We calculated the surface energy and mean nearest-neighbour distance of 18 films with (010) faces that contain copper. The method was PBEsol. The program was GPAW. The results are collected in the table below.

```json
[
  {"crystal": "CuAsS(010)", "crystal structure": "Pnma", "film": "3.8 Å", "surface energy (J/m²)": 0.4, "mean nearest-neighbour distance (Å)": 2.21},
  {"crystal": "CdCuGe(010)", "crystal structure": "Ima2", "film": "12.7 Å", "surface energy (J/m²)": 0.8, "mean nearest-neighbour distance (Å)": 2.61},
  {"crystal": "Al5Cu3Ir(010)", "crystal structure": "Imm2", "film": "19.5 Å", "surface energy (J/m²)": 1.2, "mean nearest-neighbour distance (Å)": 2.48},
  {"crystal": "In8CuAu(010)", "crystal structure": "C222", "film": "6.0 Å", "surface energy (J/m²)": 0.5, "mean nearest-neighbour distance (Å)": 2.73},
  {"crystal": "CuAuSn2(010)", "crystal structure": "Pnnm", "film": "14.6 Å", "surface energy (J/m²)": 0.8, "mean nearest-neighbour distance (Å)": 2.66},
  {"crystal": "CuRuBC(010)", "crystal structure": "Amm2", "film": "7.0 Å", "surface energy (J/m²)": 2.0, "mean nearest-neighbour distance (Å)": 1.84},
  {"crystal": "Na2CuF4(010)", "crystal structure": "P2_1/c", "film": "13.8 Å", "surface energy (J/m²)": 0.5, "mean nearest-neighbour distance (Å)": 2.01},
  {"crystal": "Cu3AgPt2(010)", "crystal structure": "Amm2", "film": "5.5 Å", "surface energy (J/m²)": 1.8, "mean nearest-neighbour distance (Å)": 2.60},
  {"crystal": "CuIrGe2(010)", "crystal structure": "Pnnm", "film": "13.1 Å", "surface energy (J/m²)": 1.3, "mean nearest-neighbour distance (Å)": 2.45},
  {"crystal": "MgAl2Cu(010)", "crystal structure": "Cmcm", "film": "9.2 Å", "surface energy (J/m²)": 1.2, "mean nearest-neighbour distance (Å)": 2.53},
  {"crystal": "ZnCu2GeSe2S2(010)", "crystal structure": "Pmn2_1", "film": "13.2 Å", "surface energy (J/m²)": 0.2, "mean nearest-neighbour distance (Å)": 2.28},
  {"crystal": "AlCu(010)", "crystal structure": "P2_1/m", "film": "4.1 Å", "surface energy (J/m²)": 1.6, "mean nearest-neighbour distance (Å)": 2.43},
  {"crystal": "NiCu2(010)", "crystal structure": "Immm", "film": "8.8 Å", "surface energy (J/m²)": 2.1, "mean nearest-neighbour distance (Å)": 2.46},
  {"crystal": "Cu2GeSe3(010)", "crystal structure": "Imm2", "film": "5.8 Å", "surface energy (J/m²)": 0.4, "mean nearest-neighbour distance (Å)": 2.33},
  {"crystal": "Al4Cu(010)", "crystal structure": "Immm", "film": "7.7 Å", "surface energy (J/m²)": 1.2, "mean nearest-neighbour distance (Å)": 2.66},
  {"crystal": "NiCu5(010)", "crystal structure": "C2/m", "film": "7.5 Å", "surface energy (J/m²)": 2.0, "mean nearest-neighbour distance (Å)": 2.45},
  {"crystal": "CuSe2(010)", "crystal structure": "Pnnm", "film": "9.2 Å", "surface energy (J/m²)": 0.3, "mean nearest-neighbour distance (Å)": 2.41},
  {"crystal": "Cu2SnS3(010)", "crystal structure": "Cc", "film": "5.7 Å", "surface energy (J/m²)": 0.5, "mean nearest-neighbour distance (Å)": 2.28}
]
```

Which crystal has the largest mean nearest-neighbour distance? The answer is In8CuAu(010), with 2.73 Å. The smallest mean nearest-neighbour distance is found for CuRuBC(010), with 1.84 Å. The surface energy and the mean nearest-neighbour distance do not follow each other in any clear way. Knowing one does not tell you the other in this table.